Crystals that contain manganese and their computed maximum atomic spin moment, density of states near the Fermi level and volume per atom

For 14 crystals that contain manganese, we calculated maximum atomic spin moment, density of states near the Fermi level and volume per atom with PBEsol as implemented in VASP 6.6.1, and the results are collected below. Unlike the other columns, the mean atomic mass needs no calculation, since the formula fixes it.

| crystal | structure | mean atomic mass (u) | max. spin moment of an atom (μB) | DOS within 0.2 eV of the Fermi level (states/eV per atom) | volume per atom (Å³) |
|---|---|---|---|---|---|
| KMnFeAs2 | Cmme | 60 | 1.780 | 0.64 | 19.1 |
| Ca2MnFeSi2 | P-4m2 | 41 | 2.065 | 0.65 | 18.7 |
| SmMn2Si2 | I4/mmm | 63 | 5.245 | 2.05 | 15.7 |
| MnCrInCu | P4mm | 71 | 3.370 | 0.72 | 15.0 |
| Mn3NiP | P4/mmm | 51 | 4.043 | 0.91 | 14.3 |
| Mn3Al4 | Immm | 39 | 2.473 | 0.72 | 13.5 |
| Mn2CoPd | P4/mmm | 69 | 3.440 | 0.56 | 12.8 |
| MnCoRu2Ge2 | P3m1 | 77 | 3.104 | 0.47 | 12.7 |
| MnNi4Pd2Pt | P4mm | 87 | 3.300 | 1.46 | 12.4 |
| Mn2Ni4AuPd | Pmmm | 81 | 3.489 | 0.86 | 12.3 |
| Mn3Ga | Cmcm | 59 | 2.310 | 1.01 | 11.7 |
| MnCoAg2O4 | I-4m2 | 49 | 3.623 | 0.72 | 11.0 |
| Mn3Co5 | P3m1 | 57 | 1.430 | 1.40 | 10.1 |
| MnCo | WC type | 57 | 0.748 | 1.30 | 10.0 |

The largest maximum atomic spin moment in the table belongs to SmMn2Si2 (5.245 μB), the smallest to MnCo (0.748 μB). Sorting the table by mean atomic mass does not bring the maximum atomic spin moment into any clear order.